The shear modulus, elastic constant C13 and Poisson's ratio of 18 crystals of four elements were calculated with PET-MAD-S 1.6+D3(BJ) in UPET and are gathered in the table that follows.

```json
[
  {"crystal": "Ga5SbAs2P2", "structure": "R3m", "shear modulus (GPa)": 41, "C13 (GPa)": 32.7, "Poisson's ratio": 0.25},
  {"crystal": "InSbTeSe2", "structure": "R3m", "shear modulus (GPa)": 17, "C13 (GPa)": 21.4, "Poisson's ratio": 0.31},
  {"crystal": "InBAsN", "structure": "P-6m2", "shear modulus (GPa)": 34, "C13 (GPa)": -1.9, "Poisson's ratio": 0.29},
  {"crystal": "AlCd2AgS4", "structure": "I-42m", "shear modulus (GPa)": 18, "C13 (GPa)": 58.4, "Poisson's ratio": 0.38},
  {"crystal": "CaAlSbO", "structure": "P6_3mc", "shear modulus (GPa)": 37, "C13 (GPa)": 35.1, "Poisson's ratio": 0.25},
  {"crystal": "Al2BP2N", "structure": "P3m1", "shear modulus (GPa)": 74, "C13 (GPa)": 77.8, "Poisson's ratio": 0.25},
  {"crystal": "InBPN", "structure": "P3m1", "shear modulus (GPa)": 56, "C13 (GPa)": 61.2, "Poisson's ratio": 0.32},
  {"crystal": "CsRb4Ca2As3", "structure": "I4/mmm", "shear modulus (GPa)": 14, "C13 (GPa)": 10.8, "Poisson's ratio": 0.24},
  {"crystal": "Li2GaInS4", "structure": "I-42m", "shear modulus (GPa)": 22, "C13 (GPa)": 34.8, "Poisson's ratio": 0.30},
  {"crystal": "Al3Ga3WO12", "structure": "R3", "shear modulus (GPa)": 104, "C13 (GPa)": 173.5, "Poisson's ratio": 0.30},
  {"crystal": "GaTlGe2Te2", "structure": "R3m", "shear modulus (GPa)": 18, "C13 (GPa)": 12.1, "Poisson's ratio": 0.26},
  {"crystal": "Sc3Al4InN8", "structure": "R-3m", "shear modulus (GPa)": 172, "C13 (GPa)": 87.1, "Poisson's ratio": 0.20},
  {"crystal": "Ga4SbAsP2", "structure": "I-4", "shear modulus (GPa)": 42, "C13 (GPa)": 49.2, "Poisson's ratio": 0.24},
  {"crystal": "ScGaInN3", "structure": "P3m1", "shear modulus (GPa)": 110, "C13 (GPa)": 113.0, "Poisson's ratio": 0.29},
  {"crystal": "Mg2ZnCdTe4", "structure": "P-4m2", "shear modulus (GPa)": 15, "C13 (GPa)": 33.9, "Poisson's ratio": 0.33},
  {"crystal": "BaCd2SeC", "structure": "P3m1", "shear modulus (GPa)": 33, "C13 (GPa)": 41.8, "Poisson's ratio": 0.26},
  {"crystal": "Al2BAsP2", "structure": "P3m1", "shear modulus (GPa)": 58, "C13 (GPa)": 46.8, "Poisson's ratio": 0.24},
  {"crystal": "Zn2Cd3HgSe6", "structure": "P3m1", "shear modulus (GPa)": 17, "C13 (GPa)": 38.2, "Poisson's ratio": 0.35}
]
```

The highest elastic constant C13 in the set belongs to Al3Ga3WO12 (173.5 GPa), and the lowest belongs to InBAsN (-1.9 GPa). There is a broad tendency for the shear modulus to follow the elastic constant C13, so that a higher elastic constant C13 mostly comes with a higher shear modulus. Not every pair follows it, however. For AlCd2AgS4 the elastic constant C13 is 58.4 GPa and for Ga5SbAs2P2 it is 32.7 GPa, so AlCd2AgS4 has the higher elastic constant C13, but its shear modulus of 18 GPa is lower than the 41 GPa found for Ga5SbAs2P2. A mean elastic constant C13 of 79.8 GPa is found for the 6 crystals that contain aluminium, compared with 37.3 GPa for all other entries.